Below are the electron affinity, minimum direct gap and ionisation energy of 13 films with (001) faces that contain oxygen, all calculated with LDA using CP2K 2026.2. The geometries come from a prior relaxation carried out with PBEsol.

```
crystal          crystal structure    film  electron affinity (eV)  minimum direct gap (eV)  ionisation energy (eV)
Sc2SnO5(001)                  Cmcm  15.7 Å                     2.4                     3.41                   5.607
SiGeO4(001)                   P2_1  14.0 Å                     5.6                     2.58                   8.199
PbGeO3(001)                   C2/m  20.1 Å                     4.5                     1.12                   5.597
PbSO3(001)                    Pnma  13.5 Å                     3.0                     3.35                   6.269
ZrSO(001)                    P2_13   8.5 Å                     3.2                     2.12                   5.153
SiGeN2O(001)                  P2_1  19.2 Å                     4.0                     3.08                   6.840
ZrO2(001)                 P4_2/mnm   8.1 Å                     2.5                     3.01                   5.500
CaMgO4(001)                 P2_1/c   5.2 Å                     1.8                     3.20                   4.897
NaScSi2O6(001)                C2/c   7.7 Å                     4.2                     1.66                   5.841
Al2Ga2SiO8(001)               C2/m  14.9 Å                     5.3                     1.71                   7.012
BiVO4(001)                  I4_1/a   5.8 Å                     5.0                     2.60                   7.577
TiGe2O6(001)                    C2   5.8 Å                     5.3                     2.28                   7.580
Mg2ZnO3(001)                I4/mmm  12.7 Å                     2.6                     3.14                   4.659
```

At the top of the minimum direct gap range is Sc2SnO5(001) with 3.41 eV, and at the bottom is PbGeO3(001) with 1.12 eV. Where the electron affinity is larger, the minimum direct gap is mostly smaller. The tendency does not hold for SiGeO4(001) and PbGeO3(001). With 5.6 eV against 4.5 eV, SiGeO4(001) has the larger electron affinity, but its minimum direct gap, 2.58 eV, is larger than that of PbGeO3(001), 1.12 eV. Another exception concerns BiVO4(001) and ZrSO(001): BiVO4(001) has the larger electron affinity (5.0 eV against 3.2 eV), yet its minimum direct gap of 2.60 eV is larger than the 2.12 eV of ZrSO(001).